# Table of elastic constant C12, elastic constant C11 and Poisson's ratio for crystals of two elements

This table covers 14 crystals of two elements. Their elastic constant C12, elastic constant C11 and Poisson's ratio were obtained from calculations with PET-OMat-S+D3(BJ) in UPET 0.3.1.

```
crystal     structure  C12 (GPa)  C11 (GPa)  Poisson's ratio
BN           wurtzite      157.6     942.69            0.118
GaN          wurtzite      106.8     339.99            0.228
MgO          wurtzite      102.1     190.08            0.336
InN       zinc blende      105.7     167.32            0.311
SnS2        CdI2 type       35.8     133.82            0.248
Li2S     antifluorite       24.0      92.36            0.191
BeTe2            Pa-3       44.6      88.23            0.258
Mg3Sb2          P-3m1       43.7      76.91            0.325
InS             P-6m2       20.8      72.94            0.249
HgS       zinc blende       50.2      68.06            0.363
Bi2Te3           R-3m       24.5      66.79            0.312
HgTe      zinc blende       35.2      52.90            0.328
K2Se     antifluorite       14.9      30.37            0.354
NbF5             I4/m        7.3      15.17            0.218
```

The elastic constant C12 ranges from 7.3 GPa for NbF5 to 157.6 GPa for BN. Where the elastic constant C11 is higher, the elastic constant C12 is usually higher too. Li2S has a higher elastic constant C11 than HgS (92.36 GPa against 68.06 GPa), yet its elastic constant C12 is lower, at 24.0 GPa against 50.2 GPa.